**Crystals of space group Pbcn, calculated band gap and formation energy**

In the table below, 12 crystals of space group Pbcn are listed together with their band gap and formation energy, which were calculated with PBEsol using VASP. The values of the mean atomic mass follow directly from the chemical formula and are not calculated results.

| crystal | band gap (eV) | formation energy (eV/atom) | mean atomic mass (u) |
|---|---|---|---|
| VS2 | 0.00 | -0.8903 | 38.35 |
| Mo2C | 0.00 | -0.2037 | 67.97 |
| W2C | 0.00 | -0.0877 | 126.56 |
| Ta2C | 0.00 | -0.6197 | 124.64 |
| GeO2 | 1.90 | -1.7564 | 34.88 |
| Ga2O3 | 2.41 | -1.9083 | 37.49 |
| ZnSe2O5 | 3.05 | -1.0197 | 37.91 |
| LaSbO4 | 3.08 | -2.4732 | 54.11 |
| TaAlO4 | 3.31 | -3.0330 | 45.32 |
| ZnS2O5 | 3.38 | -1.2540 | 26.19 |
| Y2O3 | 4.28 | -3.6365 | 45.16 |
| CaCl2 | 5.54 | -2.4455 | 36.99 |

Crystals with a higher formation energy mostly have a smaller band gap. An exception is found in ZnSe2O5 and GeO2: ZnSe2O5 has the higher formation energy of the two (-1.0197 eV/atom against -1.7564 eV/atom), yet its band gap is larger than that of GeO2 (3.05 eV against 1.90 eV). Another deviation is observed for ZnS2O5 relative to Ga2O3. The formation energy of ZnS2O5 is higher (-1.2540 eV/atom versus -1.9083 eV/atom), whereas the band gap of ZnS2O5, at 3.38 eV, is larger than that of Ga2O3, at 2.41 eV. The mean band gap is 0.00 eV among the 3 crystals that contain carbon and 2.99 eV among those that do not.